Elastic constant C33, formation energy and transverse speed of sound of crystals of space group P6_3/mmc

The elastic constant C33, formation energy and transverse speed of sound shown here were calculated for 18 crystals of space group P6_3/mmc with MACE 0.3.16 at the MACE-MPA-0 level.

\begin{tabular}{lrrr}
\hline
crystal & C33 (GPa) & formation energy (eV/atom) & transverse speed of sound (km/s) \\
\hline
TaB2 & 753.23 & -0.6772 & 4.53 \\
V3AlC2 & 392.90 & -0.5557 & 5.05 \\
Ta2Ga & 373.55 & -0.1251 & 2.23 \\
NaTaO2 & 288.06 & -2.2409 & 3.46 \\
ZrNi2Sn & 281.67 & -0.5553 & 3.02 \\
InCuO2 & 278.14 & -1.2763 & 2.30 \\
Mg2AlInO5 & 257.06 & -2.6087 & 3.62 \\
GaInO3 & 242.72 & -1.8821 & 3.31 \\
LaLuO3 & 203.16 & -3.7047 & 2.70 \\
Zn2In2O5 & 201.85 & -1.5868 & 2.71 \\
BaLiPdH3 & 119.72 & -0.4687 & 1.81 \\
Li2AuP & 80.46 & -0.5720 & 2.00 \\
RbGaTe2 & 58.56 & -0.4964 & 1.63 \\
EuPdSb & 47.37 & -0.9501 & 1.60 \\
InPb2N & 47.29 & 0.3697 & 1.07 \\
SrInSn & 43.51 & -0.5160 & 2.00 \\
SrSnPb & 36.94 & -0.4112 & 1.32 \\
Cs3CuO & 27.12 & -0.4786 & 1.26 \\
\hline
\end{tabular}

Crystals with higher transverse speeds of sound mostly have higher elastic constants C33 as well. Compare GaInO3 and Ta2Ga. With 3.31 km/s, the transverse speed of sound of GaInO3 is higher than the 2.23 km/s of Ta2Ga, yet its elastic constant C33, 242.72 GPa, is lower than 373.55 GPa. The elastic constant C33 ranges from 27.12 GPa for Cs3CuO to 753.23 GPa for TaB2. The 3 crystals that contain tantalum have a mean elastic constant C33 of 471.61 GPa, the others one of 154.56 GPa.